### Crystals of space group P2/m: density, density of states near the Fermi level and volume per atom

Below are the density, density of states near the Fermi level and volume per atom of 11 crystals of space group P2/m. They come from PBE calculations in SIESTA. The column for mean atomic mass is derived from the formula rather than calculated.

```
crystal	density (g/cm³)	DOS within 0.2 eV of the Fermi level (states/eV per atom)	volume per atom (Å³)	mean atomic mass (u)
Au3PdSn4	10.4	0.3	23.28	147
NiAu3Sn4	10.5	0.4	22.32	141
ZrNbMo2	8.8	1.1	17.75	94
Co3NiTe4	8.4	1.0	18.36	93
In3Ni4Ag3	8.6	0.6	17.46	90
TiNb7	8.0	1.5	18.06	87
Cu5Pt	11.2	0.3	12.64	85
NiReS4	6.6	0.6	15.74	62
FeReS4	6.8	0.4	15.08	62
CrReS4	6.6	0.4	15.28	61
YScB2N4	4.3	0.1	10.16	26
```

The volume per atom ranges from 10.16 Å³ for YScB2N4 to 23.28 Å³ for Au3PdSn4. Volume per atom and mean atomic mass mostly rise together. A larger volume per atom usually comes with a higher mean atomic mass. CrReS4 and Cu5Pt go against this trend. The volume per atom of CrReS4 is larger (15.28 Å³ against 12.64 Å³). Yet its mean atomic mass is lower: 61 u against 85 u. PBE tends to overestimate volumes slightly. This makes the densities slightly too low.